# Crystals that contain cadmium: elastic constant C44 and density

The elastic constant C44 and density of 6 crystals that contain cadmium were obtained from rVV10 calculations run in VASP, and the results are tabulated here.

```
crystal    structure  C44 (GPa)  density (g/cm³)
CdSnS2        P4/mmm       21.9              5.3
Al2Cd2Se5      P-3m1       12.5              4.9
CdCoSe2        P-4m2        8.1              5.6
CdCl2           R-3m        7.9              4.0
CdI2            R-3m        6.4              5.5
CdPbS2        P4/mmm       20.8              6.5
```

In this set of crystals, the density gave no clear indication of the elastic constant C44. No crystal in the table had a density above that of CdPbS2, which was 6.5 g/cm³, or below that of CdCl2, which was 4.0 g/cm³.